# Band gaps across crystals that contain tungsten, computed values

For 7 crystals that contain tungsten we computed the band gaps with PBE in SIESTA, and the results are collected in the table. Before these calculations, the structures had already been relaxed with PBE+D3(BJ). The mean atomic mass is included for reference and is simply worked out from the formula of each crystal.

<table>
<tr><th>crystal</th><th>structure</th><th>band gap (eV)</th><th>mean atomic mass (u)</th></tr>
<tr><td>W3MoSe8</td><td>Pmm2</td><td>0.852</td><td>106.6</td></tr>
<tr><td>WMoS4</td><td>C2/m</td><td>0.817</td><td>68.0</td></tr>
<tr><td>W4Se3S5</td><td>Cm</td><td>0.839</td><td>94.4</td></tr>
<tr><td>VWS4</td><td>P-3m1</td><td>0.000</td><td>60.5</td></tr>
<tr><td>WMo3S8</td><td>P-6m2</td><td>0.779</td><td>60.7</td></tr>
<tr><td>WMoTe4</td><td>Pmn2_1</td><td>0.000</td><td>131.7</td></tr>
<tr><td>W2Se3S</td><td>P-6m2</td><td>0.612</td><td>106.1</td></tr>
</table>

With nearly equal mean atomic mass (60.5 u and 60.7 u), VWS4 and WMo3S8 still end up with quite different values of the band gap, 0.000 eV and 0.779 eV. For this set of crystals there is no obvious connection between the mean atomic mass and the band gap. The 3 crystals that contain selenium have a mean band gap of 0.768 eV, the others one of 0.399 eV.